## Work function, mean nearest-neighbour distance and surface energy of films that contain nickel from calculation

Using SIESTA with PW91, the work function, mean nearest-neighbour distance and surface energy were calculated for 10 films that contain nickel, and the table below presents them side by side.

```json
[
  {"crystal": "NiW(101)", "crystal structure": "P4/mmm", "film": "10.8 Å", "work function (eV)": 4.68, "mean nearest-neighbour distance (Å)": 2.605, "surface energy (J/m²)": 2.556},
  {"crystal": "ZrNi(001)", "crystal structure": "Cmcm", "film": "6.1 Å", "work function (eV)": 3.33, "mean nearest-neighbour distance (Å)": 2.577, "surface energy (J/m²)": 2.127},
  {"crystal": "Ni2CuIr(110)", "crystal structure": "Pmmm", "film": "4.2 Å", "work function (eV)": 4.95, "mean nearest-neighbour distance (Å)": 2.518, "surface energy (J/m²)": 2.283},
  {"crystal": "NiCu2(001)", "crystal structure": "I4/mmm", "film": "15.8 Å", "work function (eV)": 4.48, "mean nearest-neighbour distance (Å)": 2.501, "surface energy (J/m²)": 1.839},
  {"crystal": "Co2NiIr(110)", "crystal structure": "Pmmm", "film": "8.4 Å", "work function (eV)": 4.88, "mean nearest-neighbour distance (Å)": 2.486, "surface energy (J/m²)": 2.349},
  {"crystal": "Ni3Mo(100)", "crystal structure": "Pmmn", "film": "8.5 Å", "work function (eV)": 4.81, "mean nearest-neighbour distance (Å)": 2.484, "surface energy (J/m²)": 2.429},
  {"crystal": "Al3Ni2(0001)", "crystal structure": "P-3m1", "film": "4.9 Å", "work function (eV)": 4.24, "mean nearest-neighbour distance (Å)": 2.471, "surface energy (J/m²)": 1.716},
  {"crystal": "NiIrGe2(010)", "crystal structure": "P2_1/m", "film": "7.2 Å", "work function (eV)": 4.51, "mean nearest-neighbour distance (Å)": 2.402, "surface energy (J/m²)": 1.639},
  {"crystal": "NiSi(001)", "crystal structure": "P2_13", "film": "8.9 Å", "work function (eV)": 4.62, "mean nearest-neighbour distance (Å)": 2.339, "surface energy (J/m²)": 0.954},
  {"crystal": "Li2NiAuO4(100)", "crystal structure": "I-4m2", "film": "6.5 Å", "work function (eV)": 4.81, "mean nearest-neighbour distance (Å)": 1.996, "surface energy (J/m²)": 0.433}
]
```

Crystals with a higher surface energy tend to have a larger mean nearest-neighbour distance as well, although this is a tendency rather than a strict rule. Compare Ni3Mo(100) with ZrNi(001): Ni3Mo(100) has the higher surface energy, 2.429 J/m² against 2.127 J/m², while its mean nearest-neighbour distance of 2.484 Å is smaller than the 2.577 Å of ZrNi(001).